For this comparison I took 10 crystals of space group I-4 and calculated their band gaps with revTPSS, using VASP 6.6.1. Before these calculations, I had relaxed the crystal structures with r2SCAN. The mean atomic mass in the table follows from the formula alone, not from any calculation.

| crystal | mean atomic mass (u) | band gap (eV) |
|---|---|---|
| Zn2SiSnBi4 | 139.2 | 0.00 |
| Zn2SiSnAs4 | 72.2 | 0.70 |
| In2HgTe4 | 134.4 | 0.72 |
| BPS4 | 28.3 | 2.65 |
| ZrHfTi2O8 | 41.1 | 3.36 |
| ZrHf2TiO8 | 52.0 | 3.61 |
| GaPO4 | 27.4 | 5.17 |
| SiGeO4 | 27.5 | 5.18 |
| AlPO4 | 20.3 | 6.23 |
| BPO4 | 17.6 | 7.83 |

The band gaps range from 0.00 eV for Zn2SiSnBi4 up to 7.83 eV for BPO4. Crystals with a larger band gap mostly turn out to have a lower mean atomic mass. The rule does not hold for ZrHf2TiO8 compared with BPS4. Its band gap is larger (3.61 eV versus 2.65 eV), but its mean atomic mass is higher (52.0 u versus 28.3 u). A calculation of this kind cannot settle whether every crystal here can be made, and a few of them exist only on paper.